My calculations with WC in SIESTA 5.4.2 gave the ionisation energy, electron affinity and band gap of the 9 single layers shown in the table. All structures were taken from an earlier relaxation with PBEsol.

```
crystal	ionisation energy (eV)	electron affinity (eV)	band gap (eV)
MnPO3	6.7	5.40	1.3
MgNiBr3Cl	6.2	5.28	0.9
BiSbTeS2	6.1	4.93	1.1
GeSn2Se4S2	5.9	5.38	0.6
BiSbTeSe2	5.7	4.80	0.9
Ge5SnSe8S4	5.7	5.53	0.2
WMo3Se8	5.4	3.82	1.6
WMoSe4	5.4	3.75	1.6
W3MoSe8	5.3	3.67	1.7
```

I found the largest electron affinity for Ge5SnSe8S4, at 5.53 eV, while the smallest belongs to W3MoSe8, at 3.67 eV. There is a rough trend in the table. The crystals with a larger band gap usually have a smaller electron affinity. An example that breaks the pattern is MnPO3 compared with BiSbTeSe2. Its band gap (1.3 eV) is larger than that of BiSbTeSe2 (0.9 eV), and still its electron affinity (5.40 eV) is larger than the 4.80 eV of BiSbTeSe2.